The minimum direct gaps in the following table were computed in VASP 6.6.1 with PBE+D3, for 9 crystals of space group Cm. Before these calculations, the structures had been relaxed with PBE+D3(BJ). The mean atomic mass needs no calculation of this kind, since it follows from the formula of each crystal.

| crystal | mean atomic mass (u) | minimum direct gap (eV) |
|---|---|---|
| In6Se5S | 93 | 0.38 |
| BiSbS3 | 85 | 0.62 |
| SiGe5P6 | 48 | 0.47 |
| Ga6Se5S | 70 | 0.87 |
| As4Se3S3 | 63 | 0.87 |
| BiSbSe3 | 114 | 0.25 |
| In3TeSeS | 97 | 0.38 |
| MgSn3O4 | 56 | 1.35 |
| Sn2SeS3 | 69 | 1.20 |

The smallest minimum direct gap belongs to BiSbSe3, at 0.25 eV. The largest belongs to MgSn3O4, at 1.35 eV. On the whole, the minimum direct gap tends to be smaller where the mean atomic mass is higher. This does not hold for Sn2SeS3 and SiGe5P6. Although Sn2SeS3 has a higher mean atomic mass, 69 u against 48 u, its minimum direct gap of 1.20 eV is larger than the 0.47 eV of SiGe5P6.